For each of 8 point defects in crystals that contain chromium, the following table gives the distance to the site's neighbours and density of states near the Fermi level as calculated with PBEsol in VASP 6.6.1.

| crystal | crystal structure | defect | mean distance to neighbours (Å) | DOS within 0.4 eV of the Fermi level (states/eV per atom) |
|---|---|---|---|---|
| LaCrGe3 | P6_3/mmc | 16.7% Sr | 3.14 | 0.36 |
| TaNbCr4 | F-43m | Mn-doped, cell of 24 atoms | 2.83 | 0.99 |
| ThCr4Al8 | I4/mmm | 25% Co | 2.59 | 0.70 |
| Cr3Ga | Pm-3n | Ge-doped, cell of 32 atoms | 2.54 | 0.67 |
| Cr4FeCuS8 | F-43m | 12.5% P | 2.29 | 0.54 |
| VCrWN3 | P3m1 | 16.7% C | 2.09 | 0.49 |
| Cr2Mo2CN3 | P3m1 | 25% V | 2.08 | 0.45 |
| Cr2GaC | P6_3/mmc | 25% N | 1.92 | 0.95 |

At the upper end of the range of distance to the site's neighbours lies LaCrGe3 with 16.7% Sr with 3.14 Å, and at the lower end Cr2GaC with 25% N with 1.92 Å. Here the distance to the site's neighbours and the density of states near the Fermi level appear to be largely unrelated.